For 10 crystals of space group P6/mmm that contain carbon, the formation energy and mean nearest-neighbour distance were obtained from PBE calculations carried out in GPAW 26.7.0, and the results are compiled below. The mean atomic mass is not a calculated result but follows directly from the chemical formula.

```
crystal   mean atomic mass (u)  formation energy (eV/atom)  mean nearest-neighbour distance (Å)
ScZn3C2                  44.19                       0.677                                2.328
LaZn3C2                  59.85                       0.635                                2.414
YZn3C2                   51.51                       0.614                                2.373
ScC2                     22.99                       0.359                                1.892
SnC6                     27.25                       0.150                                1.801
LuYIr6C4                122.10                       0.119                                2.351
LiMgC12                  12.53                       0.015                                1.575
LiZnC12                  15.46                      −0.045                                1.697
LiCdC12                  18.82                      −0.072                                1.698
RbC8                     20.17                      −0.147                                1.631
```

Crystals with a higher formation energy tend to show a larger mean nearest-neighbour distance as well. This tendency is not followed by ScZn3C2 and YZn3C2. Although the formation energy of ScZn3C2 is higher (0.677 eV/atom against 0.614 eV/atom), its mean nearest-neighbour distance of 2.328 Å is smaller than the 2.373 Å of YZn3C2.